**Table of volume per atom, density of states near the Fermi level and formation energy for crystals of four elements**

The table lists volume per atom, density of states near the Fermi level and formation energy for 8 crystals of four elements, calculated with r2SCAN in the unnamed plane-wave code. The mean atomic mass is not a calculated result. It follows from the formula.

| crystal | volume per atom (Å³) | DOS within 0.2 eV of the Fermi level (states/eV per atom) | mean atomic mass (u) | formation energy (eV/atom) |
|---|---|---|---|---|
| Zr2TiNbN4 (P4/mmm) | 11.155 | 0.4 | 47.41 | −1.69 |
| TiTaRhRu (P4mm) | 15.116 | 0.8 | 108.20 | −0.61 |
| SnGeSiC (Pmm2) | 18.110 | 0.3 | 57.86 | 0.45 |
| InNiAu2Sn2 (Immm) | 19.706 | 0.4 | 134.15 | −0.03 |
| HfAg2PbO4 (P-3m1) | 16.243 | 0.4 | 83.18 | −1.36 |
| LaGaNi2Si (I4mm) | 17.015 | 0.9 | 70.82 | −0.67 |
| TiTa2CrW2 (C2/m) | 16.225 | 0.4 | 138.24 | −0.02 |
| ZrHfTi2N4 (C2/m) | 10.699 | 0.4 | 52.68 | −1.90 |

- InNiAu2Sn2 has the largest volume per atom in the table, 19.706 Å³, and ZrHfTi2N4 the smallest, 10.699 Å³.
- Crystals with a higher formation energy mostly have a larger volume per atom as well.
- The trend breaks for TiTaRhRu and HfAg2PbO4. Although the formation energy of TiTaRhRu is higher, at −0.61 eV/atom against −1.36 eV/atom, its volume per atom of 15.116 Å³ is smaller than the 16.243 Å³ of HfAg2PbO4.
- Averaged over the 4 crystals that contain titanium, the volume per atom is 13.299 Å³. The remaining entries average 17.768 Å³.

Calculations of this kind do not show whether all of these crystals can be made. Some of them exist only on paper.